I calculated the change in volume per atom and distance to the site's neighbours of 12 point defects in crystals that contain sulfur with PBE+D3(BJ), using VASP 6.6.1, and the values are collected in the table below.

| crystal | crystal structure | defect | change in volume (%) | mean distance to neighbours (Å) |
|---|---|---|---|---|
| ZrSnTeS3 | P3m1 | Al-doped, cell of 36 atoms | −2.5 | 2.4675 |
| NbWS4 | P-6m2 | Cr-doped, cell of 24 atoms | −2.0 | 2.3421 |
| MoS2 | P6_3/mmc | 6.25% As, +2% biaxial strain in the (0001) plane | −1.3 | 2.5323 |
| Sb2Te2S | P3m1 | P-doped, cell of 45 atoms | −1.0 | 2.6845 |
| WMoTe2S2 | P3m1 | 12.5% P | −0.7 | 2.4163 |
| MoSeS | P3m1 | 8.33% As | −0.2 | 2.5321 |
| Al2SeS | P3m1 | Br-doped, cell of 48 atoms | 0.2 | 2.6491 |
| TiMoSe2S2 | P-6m2 | Cl-doped, cell of 24 atoms | 1.1 | 2.5275 |
| SnSeS | Cm | 12.5% Bi | 1.3 | 2.7821 |
| ZnIn2S4 | R3m | 25% Sn | 1.3 | 2.7076 |
| Ga2In2Se3S | P3m1 | Br-doped, cell of 32 atoms | 1.9 | 2.7776 |
| Pt3Se5S | P3m1 | 20% Cl | 2.1 | 2.6056 |

The change in volume per atom ranges from −2.5 % for Al-doped ZrSnTeS3 up to 2.1 % for Pt3Se5S with 20% Cl. As far as I can see, change in volume per atom and distance to the site's neighbours tend to rise together here. Compare Cl-doped TiMoSe2S2 with P-doped Sb2Te2S. The change in volume per atom of Cl-doped TiMoSe2S2 is 1.1 %, that of P-doped Sb2Te2S −1.0 %, but the distance to the site's neighbours of Cl-doped TiMoSe2S2, 2.5275 Å, is smaller than that of P-doped Sb2Te2S, 2.6845 Å. Split by whether they contain selenium, the crystals give mean changes in volume per atom of 1.1 % (those 6) and −1.0 % (the rest).